# Lattice parameter a and band gap across crystals with the zinc-blende structure, calculated values

This memo covers 11 crystals with the zinc-blende structure. For each one the table gives the lattice parameter a and band gap, calculated with WC in GPAW 26.7.0.

| crystal | a (Å) | band gap (eV) |
|---|---|---|
| BP | 4.52 | 1.15 |
| TaSn | 6.24 | 0.00 |
| InSb | 6.50 | 0.00 |
| GaAs | 5.69 | 0.33 |
| BAs | 4.78 | 1.10 |
| GeC | 4.58 | 1.54 |
| ZnS | 5.36 | 2.06 |
| CdTe | 6.47 | 0.65 |
| BN | 3.61 | 4.35 |
| TaGe | 5.79 | 0.00 |
| InBi | 6.70 | 0.00 |

Crystals with a larger band gap tend to have a smaller lattice parameter a, though not in every case. One exception is ZnS: its band gap is larger than that of BP (2.06 eV against 1.15 eV), yet its lattice parameter a is larger (5.36 Å against 4.52 Å). The 3 crystals that contain boron have a mean band gap of 2.20 eV. For the others the mean is 0.57 eV. The series BN 4.35 eV, BP 1.15 eV, BAs 1.10 eV changes one element down a group of the periodic table, and each step lowers the band gap. Band gaps calculated with WC are usually smaller than measured ones.